**Calculated density and volume per atom of crystals that contain indium**

MACE-MPA-0 calculations performed in MACE provide the density and volume per atom of the 7 crystals that contain indium collected here. No calculation is needed for the mean atomic mass, which follows from the composition given by the formula.

```
crystal     structure  mean atomic mass (u)  density (g/cm³)  volume per atom (Å³)
Ga2In6Te7S       Amm2                   110              5.7                  32.0
Al4InSb4P         I-4                    74              4.3                  28.6
InCd2SbO2      I4/mmm                    82              7.3                  18.8
Sc6ZnInC2      P4/mmm                    47              4.3                  18.3
Li2InNi         F-43m                    47              5.2                  15.1
Y2Sc2InN5         R3m                    45              5.7                  13.1
Ga2InN3          P3m1                    49              6.3                  13.0
```

Volume per atom and mean atomic mass are positively correlated in this set: crystals whose volume per atom is larger mostly have a higher mean atomic mass. Sc6ZnInC2 and Ga2InN3 run counter to this tendency. With 18.3 Å³, Sc6ZnInC2 has a larger volume per atom than Ga2InN3 with 13.0 Å³, but a lower mean atomic mass: 47 u compared with 49 u. Among these crystals, Ga2In6Te7S has the largest volume per atom (32.0 Å³) and Ga2InN3 the smallest volume per atom (13.0 Å³).